**Poisson's ratio and density of crystals of space group I-4**

This brief collects calculated values of Poisson's ratio and density for 12 crystals of space group I-4. All calculations were done with SevenNet-0 in SevenNet.

| crystal | Poisson's ratio | density (g/cm³) |
|---|---|---|
| Cd2SiGeP4 | 0.3489 | 4.154 |
| CaMgNi4O8 | 0.4126 | 4.614 |
| ZnAgSbO4 | 0.3563 | 4.976 |
| ZnAgAsO4 | 0.3375 | 4.752 |
| TlCu2BSe4 | 0.3995 | 6.293 |
| Cd2SiGeAs4 | 0.3714 | 5.051 |
| MgZnGaAgS4 | 0.3436 | 3.749 |
| MgAlGaSe4 | 0.2764 | 3.967 |
| Si9C | 0.3130 | 2.435 |
| ZrHfTiGeO8 | 0.3776 | 6.644 |
| ZnAgPO4 | 0.3426 | 4.444 |
| MgCdSi2As4 | 0.3502 | 4.160 |

- The Poisson's ratio is highest for CaMgNi4O8 and lowest for MgAlGaSe4, with values of 0.4126 and 0.2764.
- In most cases, a crystal whose density is higher also has a higher Poisson's ratio.
- The trend does not hold for ZnAgAsO4 and Cd2SiGeP4. Although ZnAgAsO4 has a higher density (4.752 g/cm³ versus 4.154 g/cm³), its Poisson's ratio is lower, at 0.3375 compared with 0.3489.
- Consider ZnAgPO4 0.3426, ZnAgAsO4 0.3375, ZnAgSbO4 0.3563. A single element moves down its group, yet the Poisson's ratio does not change in one direction only.